Here we look at 19 point defects in crystals that contain silicon. For each one, r2SCAN calculations in VASP gave the density of states near the Fermi level and distance to the site's neighbours shown in the table.

| crystal | crystal structure | defect | DOS within 0.4 eV of the Fermi level (states/eV per atom) | mean distance to neighbours (Å) |
|---|---|---|---|---|
| Pd2Si | P-62m | Bi-doped, cell of 27 atoms | 0.2 | 2.679 |
| HfTiSi3Ge | C2 | 16.7% Sb | 0.3 | 2.835 |
| Zr2TiPdSi4 | Pm | 6.25% Ge | 0.4 | 2.855 |
| Pt3IrSi4 | Pm | 25% Ga | 0.2 | 2.624 |
| MoSiC2 | P6_3mc | 25% N | 0.5 | 1.941 |
| TiVSiGe | Pmm2 | 25% In | 0.7 | 2.829 |
| PdPt3Si2 | C222 | 25% As | 0.3 | 2.547 |
| Pd2Pt2Si3Ge | Pm | 16.7% Ga | 0.2 | 2.667 |
| PtSi | Pnma | Re-doped, cell of 32 atoms | 0.2 | 2.651 |
| TaSi2 | P6_222 | 16.7% Hf | 0.2 | 2.725 |
| Si7Ge | R3 | Ga-doped, cell of 32 atoms | 0.1 | 2.426 |
| Si5Ge3Sn3C5 | Pm | 10% B | 0.1 | 1.916 |
| Ta2W2Si5Ge3 | Pm | 20% Al | 0.3 | 2.715 |
| NiPtSi2 | P4mm | Fe-doped, cell of 32 atoms | 0.2 | 2.333 |
| NiSi | P2_13 | 12.5% Sn | 0.3 | 2.566 |
| CoNi3Si8 | Pm-3m | 12.5% As | 0.2 | 2.393 |
| Ti2TaSiC2 | P-6m2 | 25% W | 0.4 | 2.195 |
| CrCo2Si | Heusler | Mn-doped, cell of 32 atoms | 0.4 | 2.423 |
| Hf2SiC | Imm2 | 12.5% Sn | 0.6 | 2.390 |

Start with the extremes: the distance to the site's neighbours is largest for Zr2TiPdSi4 with 6.25% Ge, at 2.855 Å, and smallest for Si5Ge3Sn3C5 with 10% B, at 1.916 Å. In this table, density of states near the Fermi level and distance to the site's neighbours show no clear relation. Take the 4 crystals that contain carbon. Their mean distance to the site's neighbours is 2.111 Å, against 2.618 Å for the others.